## Calculated effective electron mass and band gap of crystals of space group R-3m

VASP calculations with PBE supplied the effective electron mass and band gap of the 9 crystals of space group R-3m tabulated below.

| crystal | electron mass (mₑ) | band gap (eV) |
|---|---|---|
| Zr5SiN8 | 0.4 | 0.8 |
| Mg8As4Br3Cl | 0.3 | 0.7 |
| Mg6CdS7 | 0.4 | 1.9 |
| K6CrIrF12 | 2.8 | 2.3 |
| NaLiBi2F12 | 1.1 | 2.5 |
| MgCdS2 | 0.3 | 1.4 |
| PtPbBr6 | 0.5 | 1.1 |
| Al3GaH12 | 0.5 | 2.0 |
| Ga3AlN4 | 0.3 | 1.1 |

In most cases, a crystal whose band gap is larger also has a larger effective electron mass. Compared with Zr5SiN8, MgCdS2 has a larger band gap, 1.4 eV against 0.8 eV. Even so, its effective electron mass of 0.3 mₑ is smaller than that of Zr5SiN8, 0.4 mₑ. In the comparison of Mg6CdS7 with PtPbBr6, too, the tendency does not hold. With 1.9 eV, Mg6CdS7 has the larger band gap of the two (PtPbBr6: 1.1 eV), yet its effective electron mass of 0.4 mₑ is smaller than the 0.5 mₑ found for PtPbBr6. The band gap ranges from 0.7 eV for Mg8As4Br3Cl to 2.5 eV for NaLiBi2F12.